Crystals that contain oxygen and their formation energy, mean nearest-neighbour distance, minimum optical phonon frequency and maximum zone-centre phonon frequency without LO shift

The unnamed code was used with HSE06+D3(BJ) for all entries. The table holds formation energy, mean nearest-neighbour distance, minimum optical phonon frequency and maximum zone-centre phonon frequency without LO shift. It covers 7 crystals that contain oxygen.

| crystal | structure | formation energy (eV/atom) | mean nearest-neighbour distance (Å) | min. optical phonon at Γ (cm⁻¹) | max. phonon at Γ, no LO shift (cm⁻¹) |
|---|---|---|---|---|---|
| SiGeO4 | I4_1/a | -2.145 | 1.66 | 85 | 916 |
| GaInO3 | Cmc2_1 | -1.777 | 1.90 | 73 | 742 |
| SO2 | Aea2 | -1.058 | 1.43 | 59 | 1377 |
| H3C4O | P2_1/c | -0.132 | 1.15 | 41 | 3300 |
| PH2C8OF3 | P-1 | -0.371 | 1.30 | 30 | 3254 |
| SeO2 | Aea2 | -0.464 | 1.61 | -31 | 975 |
| TeO2 | Aea2 | -0.637 | 1.89 | -35 | 664 |

The mean nearest-neighbour distance and the maximum zone-centre phonon frequency without LO shift tend to move in opposite directions. A larger mean nearest-neighbour distance usually comes with a lower maximum zone-centre phonon frequency without LO shift. Not every pair fits. GaInO3 has the larger mean nearest-neighbour distance, 1.90 Å compared with 1.89 Å for TeO2. Its maximum zone-centre phonon frequency without LO shift, 742 cm⁻¹, is higher than the 664 cm⁻¹ of TeO2.

Consider SO2 1.43 Å, SeO2 1.61 Å, TeO2 1.89 Å. One element is replaced by the next in its group. The mean nearest-neighbour distance goes up each time. Among these crystals, GaInO3 has the largest mean nearest-neighbour distance. H3C4O has the smallest one. Look at the negative entries in this table. A negative frequency here stands for an imaginary one. An imaginary frequency means the structure is not stable in this form.